The Fermi velocities given here for 12 crystals of three elements are results of LDA+SOC calculations run in FLEUR. All crystal structures had previously been relaxed using PBEsol. The mean atomic mass is fixed by the formula of each crystal.

```
crystal  structure  mean Fermi velocity (×10⁵ m/s)  mean atomic mass (u)
SrAlGe       P-6m2                             5.9                  62.4
InAuAs2     P4/mmm                             8.4                 115.4
LiInO       P4/mmm                             7.3                  45.9
AlInAs2     P4/mmm                             9.3                  72.9
GaInAs2     P4/mmm                             8.9                  83.6
Al2CuRu     P4/mmm                             6.6                  54.6
HfTaN2       P-3m1                             4.7                  96.9
TaAgRu2    Heusler                             3.0                 122.7
InTlAs2     P4/mmm                             7.8                 117.3
LaAlGe       P-6m2                             3.4                  79.5
TiTaN2       P-3m1                             3.4                  64.2
AlCuAg        P3m1                             9.0                  66.1
```

AlInAs2 has the highest Fermi velocity in the set, 9.3 ×10⁵ m/s, while TaAgRu2 has the lowest Fermi velocity, 3.0 ×10⁵ m/s. No clear trend links the mean atomic mass to the Fermi velocity here. For the 3 crystals that contain tantalum, the mean Fermi velocity is 3.7 ×10⁵ m/s, against 7.4 ×10⁵ m/s for the rest.